For 11 crystals that contain silicon, we calculated the formation energy and volume per atom with PET-OMat-S, using UPET. The results are given below. The mean atomic mass follows from the formula alone and does not depend on the calculations.

```
crystal       structure  formation energy (eV/atom)  volume per atom (Å³)  mean atomic mass (u)
Pt2SiGe            P4mm                     -0.4684                15.755                 122.7
Hf2GaSi          Pmn2_1                     -0.6778                17.967                 113.7
SrHg2Si2         I4/mmm                     -0.1583                23.578                 109.0
PdPtSi2              Cc                     -0.6035                15.204                  89.4
Lu2Fe3Ru3Si4       P2/m                     -0.5938                14.809                  77.8
HfTiCoSi2         I-4m2                     -0.5938                15.094                  68.3
Fe6Si3Ge2Sn        P3m1                     -0.1852                14.111                  56.9
Co2NiSiGe          P3m1                     -0.3037                12.380                  55.5
Ni2SiGe              Cm                     -0.3697                12.883                  54.5
Mn2NiSi           I-4m2                     -0.3397                11.409                  49.2
Mn2Al2GaSi         P4mm                     -0.2510                14.463                  43.6
```

Crystals with a higher mean atomic mass tend to have a larger volume per atom as well. The trend does not hold for Co2NiSiGe and Mn2Al2GaSi. Although the mean atomic mass of Co2NiSiGe is higher (55.5 u compared with 43.6 u), its volume per atom is smaller, at 12.380 Å³ against 14.463 Å³.

For the 3 crystals that contain nickel, the mean volume per atom is 12.224 Å³. The remaining crystals average 16.373 Å³. The volume per atom spans from 11.409 Å³ for Mn2NiSi to 23.578 Å³ for SrHg2Si2.